Results for point defects in crystals that contain cadmium: change in volume per atom and distance to the site's neighbours

Calculated values of change in volume per atom and distance to the site's neighbours are reported here for 12 point defects in crystals that contain cadmium. All calculations used r2SCAN as implemented in VASP.

```
crystal     crystal structure                      defect  change in volume (%)  mean distance to neighbours (Å)
CdSiTeC                   R3m  Al-doped, cell of 28 atoms                 -2.39                             2.00
CdTe              zinc blende   S-doped, cell of 32 atoms                 -1.95                             2.59
CdSnO3                    R32  Ga-doped, cell of 30 atoms                 -1.66                             2.10
CdSnAs2                 I-42d  Ge-doped, cell of 32 atoms                 -1.39                             2.47
Cd4TeSe3                 Pmm2                    6.25% Al                 -0.58                             2.44
CdPbTeSe                  R3m                    14.3% Cl                 -0.49                             3.17
Li2CdPd               Heusler                    12.5% In                  0.38                             2.72
Cd8SeS7                  Cmmm  As-doped, cell of 32 atoms                  0.72                             2.77
CdSnP2                  I-42d  Bi-doped, cell of 32 atoms                  1.46                             2.69
KCdSb                  P4/nmm  Te-doped, cell of 24 atoms                  1.94                             3.15
Cd2HgSeS2                P3m1  Bi-doped, cell of 24 atoms                  3.56                             2.76
ZnCd2TeSe2               P3m1                      25% Bi                  3.85                             2.91
```

Crystals with a larger distance to the site's neighbours tend to have a larger change in volume per atom as well. The tendency does not hold for CdPbTeSe with 14.3% Cl compared with Bi-doped Cd2HgSeS2. With distance to the site's neighbours values of 3.17 Å and 2.76 Å, their changes in volume per atom are -0.49 % and 3.56 %, so the change in volume per atom of CdPbTeSe with 14.3% Cl is smaller. The comparison of S-doped CdTe with Cd4TeSe3 with 6.25% Al runs against the tendency too: distance to the site's neighbours is 2.59 Å for S-doped CdTe and 2.44 Å for Cd4TeSe3 with 6.25% Al, so S-doped CdTe has the larger distance to the site's neighbours, but change in volume per atom is -1.95 % for S-doped CdTe and -0.58 % for Cd4TeSe3 with 6.25% Al, which makes it smaller for S-doped CdTe. Of all entries, ZnCd2TeSe2 with 25% Bi shows the largest change in volume per atom (3.85 %) and Al-doped CdSiTeC the smallest (-2.39 %). As-doped Cd8SeS7 and Bi-doped Cd2HgSeS2 are nearly matched in distance to the site's neighbours, at 2.77 Å and 2.76 Å. Their change in volume per atom values, 0.72 % and 3.56 %, are not. The mean change in volume per atom is 1.41 % among the 5 crystals that contain selenium and -0.52 % among the rest.